### A table of defect formation energy, outward shift of the neighbours and maximum shift of a host atom for point defects in crystals that contain oxygen

The table below lists the defect formation energy, outward shift of the neighbours and maximum shift of a host atom of 8 point defects in crystals that contain oxygen, all calculated with PBE+D3(BJ) in the unnamed plane-wave code.

| crystal | crystal structure | defect | defect formation energy (eV) | mean outward shift of neighbours (Å) | max. shift of a host atom (Å) |
|---|---|---|---|---|---|
| NiO2 | P-3m1 | Ni vacancy, cell of 26 atoms | 6.49 | 0.114 | 0.119 |
| LiHO | P4/nmm | Li vacancy, cell of 47 atoms | 5.11 | 0.173 | 0.335 |
| NbWO4 | P-6m2 | O vacancy (next to 3 W), cell of 23 atoms | 4.73 | -0.014 | 0.042 |
| WMoS2O2 | P-6m2 | Mo vacancy, cell of 23 atoms | 4.16 | 0.151 | 1.204 |
| CuSn3O4 | Pmm2 | Sn vacancy (site 2 of 2), cell of 31 atoms | 2.58 | 0.064 | 0.207 |
| SnPbO3 | Cmcm | Pb-on-Sn antisite, cell of 30 atoms | 2.42 | 0.091 | 0.100 |
| SnO | P4/nmm | Sn vacancy, +1.2% biaxial strain in the (001) plane, cell of 31 atoms | 2.21 | 0.199 | 0.201 |
| ZnSn3O4 | Pmm2 | Zn-on-Sn antisite (site 2 of 2), cell of 32 atoms | 0.82 | 0.033 | 0.040 |

If you sort the crystals by outward shift of the neighbours, the maximum shift of a host atom generally climbs along with it, if not at every single step. Not every crystal fits, though. The Ni vacancy in NiO2 has a larger outward shift of the neighbours than the Sn vacancy in CuSn3O4 (0.114 Å against 0.064 Å), yet a smaller maximum shift of a host atom (0.119 Å against 0.207 Å).

The Sn vacancy in SnO is a further exception. Its outward shift of the neighbours is larger than that of the Mo vacancy in WMoS2O2 (0.199 Å against 0.151 Å), yet its maximum shift of a host atom is smaller than that of the Mo vacancy in WMoS2O2 (0.201 Å against 1.204 Å). The outward shift of the neighbours ranges from -0.014 Å for the O vacancy in NbWO4 up to 0.199 Å for the Sn vacancy in SnO. All defects here are neutral. Their energies refer to atoms exchanged with the pure elements.